**Formation energy and lattice parameter b for crystals of space group P2/c**

The table lists 12 crystals of space group P2/c with their formation energy and lattice parameter b. All values were calculated with PBE in the unnamed plane-wave code.

| crystal | formation energy (eV/atom) | b (Å) |
|---|---|---|
| ScAlIn2N4 | -0.50 | 6.41 |
| TiTaV2C4 | -0.65 | 6.07 |
| TaInO4 | -2.34 | 5.88 |
| MnMoO4 | -1.84 | 5.80 |
| MgWO4 | -2.44 | 5.76 |
| ScNbO4 | -3.08 | 5.75 |
| Al3Ag | -0.01 | 5.74 |
| HfTiO4 | -3.24 | 5.62 |
| ZrGeO4 | -2.40 | 5.50 |
| ZnSnO3 | -1.35 | 5.30 |
| Ni3Cu3Ir2 | 0.08 | 5.28 |
| Fe3NiPt | -0.06 | 5.16 |

Among these crystals, the formation energy is highest for Ni3Cu3Ir2 (0.08 eV/atom). It is lowest for HfTiO4 (-3.24 eV/atom). These data show no clear dependence of the lattice parameter b on the formation energy. A mean formation energy of -2.38 eV/atom holds for the 7 crystals that contain oxygen. The remaining crystals give a mean of -0.23 eV/atom.